Calculated band gaps for crystals of space group P3m1

I ran 17 crystals of space group P3m1 through GPAW at the PBEsol+D3(BJ) level. The table gives their band gaps. I didn't relax the structures with the method used here. They had been relaxed with PBEsol beforehand. The mean atomic mass only depends on the formula. It isn't one of the calculated values.

```
crystal,mean atomic mass (u),band gap (eV)
AlGaSbP,62,0.00
CdHg3Se2S2,117,0.00
Zn3CdSe2S2,66,0.73
SiGe4Pb3,118,0.00
ZnBeS2,35,3.08
Mg6Cd2Se3S5,48,1.33
LiInS2,46,0.53
GaTlAsP,95,0.00
ZnCdSnTe3,113,0.56
Mg2Zn2SeS3,44,1.79
Al2GaAsP2,43,1.14
SiC,20,1.63
Al2GaSb2As,74,0.00
InAlSb2,96,0.41
Li2CuHgSb2,87,0.00
AlBSb2,70,0.00
Mg2HgSeS2,65,0.69
```

I split the table. The 4 crystals that contain zinc average 1.54 eV in band gap. The remaining ones average 0.44 eV. Crystals with a higher mean atomic mass mostly have a smaller band gap. It's a tendency, not a rule. It doesn't hold for every pair. ZnCdSnTe3 has a mean atomic mass of 113 u and AlGaSbP one of 62 u. Still, the band gap of ZnCdSnTe3 (0.56 eV) is larger than that of AlGaSbP (0.00 eV). Likewise for InAlSb2 and AlBSb2. For InAlSb2 the mean atomic mass is 96 u, for AlBSb2 it is 70 u. So InAlSb2 has the higher mean atomic mass. But the band gap of InAlSb2 (0.41 eV) is larger than that of AlBSb2 (0.00 eV).

The band gaps here are from PBEsol+D3(BJ), which usually puts them below measured values.